Here are 18 point defects in crystals that contain oxygen with their defect formation energy and gap between filled and empty levels. None of these numbers were measured. They come from PBEsol calculations run in VASP 6.6.1.

| crystal | crystal structure | defect | defect formation energy (eV) | gap between filled and empty levels (eV) |
|---|---|---|---|---|
| HfSnO4 | P-42_1m | Hf vacancy, cell of 47 atoms | 17.93 | 0.00 |
| GaInCu2O4 | P-3m1 | Cu interstitial, cell of 33 atoms | 2.61 | 0.00 |
| ZnCdO2 | P3m1 | Zn-on-Cd antisite, cell of 36 atoms | -1.08 | 0.00 |
| MgCdSn2O6 | R3 | Sn vacancy (site 2 of 2), cell of 39 atoms | 10.92 | 0.00 |
| Li2TaSbO6 | R3 | Li interstitial, cell of 41 atoms | -0.63 | 0.00 |
| MgVCrO4 | Imma | Mg vacancy, cell of 27 atoms | 3.54 | 0.00 |
| MgZnCdO3 | Cm | Cd vacancy (site 1 of 2), cell of 35 atoms | 5.02 | 0.00 |
| HfTiPb2O6 | P4mm | O vacancy (next to 1 Ti), cell of 39 atoms | 5.08 | 0.35 |
| SiGeO4 | Pc | H interstitial, cell of 25 atoms | 1.62 | 0.49 |
| SnO2 | Pbca | O vacancy (site 2 of 2), cell of 47 atoms | 1.25 | 0.50 |
| GeSnO4 | Pnc2 | Ge-on-Sn antisite, cell of 24 atoms | 0.20 | 1.03 |
| CaTi2PbO6 | P4mm | Pb-on-Ti antisite (site 1 of 2), cell of 40 atoms | 8.49 | 1.94 |
| Hf3TiO8 | I-42m | Ti-on-Hf antisite (8-fold site), cell of 24 atoms | 2.53 | 2.39 |
| HfTiO4 | P2_1/m | Ti-on-Hf antisite, cell of 24 atoms | 1.19 | 3.07 |
| Si3SnO8 | C2 | Sn-on-Si antisite (site 1 of 2), cell of 24 atoms | 4.78 | 3.24 |
| Sc3AlO6 | R3 | Sc-on-Al antisite, cell of 40 atoms | -1.15 | 4.34 |
| Y2SiGeO7 | Cm | Ge-on-Si antisite, cell of 55 atoms | 3.44 | 4.35 |
| SiO2 | I-4m2 | O vacancy (site 1 of 3), cell of 29 atoms | 5.70 | 4.92 |

At the top for defect formation energy stands the Hf vacancy in HfSnO4, with 17.93 eV. At the bottom stands the Sc-on-Al antisite in Sc3AlO6, with -1.15 eV. In this set, the defect formation energy does not track the gap between filled and empty levels. The two seem unrelated.

The defect energies refer to the pure elements as the source and sink of atoms. The defects themselves are neutral.